**Density of states near the Fermi level and formation energy of crystals that contain hafnium**

The values in this table are calculated density of states near the Fermi level and formation energy for 17 crystals that contain hafnium, obtained with PBEsol as implemented in Quantum ESPRESSO 7.5.

```
crystal,structure,DOS within 0.2 eV of the Fermi level (states/eV per atom),formation energy (eV/atom)
HfRuSn2O6,P4/mmm,0.4,-1.6751
ZrHfNb2N4,P2/m,0.3,-1.6024
HfTiTaNbN4,P2/m,0.4,-1.5629
ZrHfCN,P3m1,0.3,-1.3321
HfNb2V2N5,I4mm,0.6,-1.3224
HfNbCrN3,P3m1,0.4,-1.2309
HfTiMo2N4,P2/m,0.3,-1.1581
Hf2Ta2NbC5,R-3m,0.3,-0.8271
HfCoNiSi2,I-4m2,0.7,-0.7965
HfTi2C2,P6_3/mmc,0.4,-0.7567
Hf2Nb2VC5,R3m,0.3,-0.7318
HfMo4N5,C2/m,0.4,-0.6891
Hf2VWC4,C2/m,0.4,-0.6300
Hf3Al2WC2,P3m1,0.3,-0.5825
HfTiCu2Ge2,I4mm,0.3,-0.5326
HfVRe,Imma,0.5,-0.4085
HfNb,C2/m,1.2,0.1886
```

The formation energy is highest for HfNb (0.1886 eV/atom) and lowest for HfRuSn2O6 (-1.6751 eV/atom). The density of states near the Fermi level and the formation energy show no clear relation in this table. The mean formation energy is -1.2711 eV/atom for the 7 crystals that contain nitrogen and -0.6752 eV/atom for the others.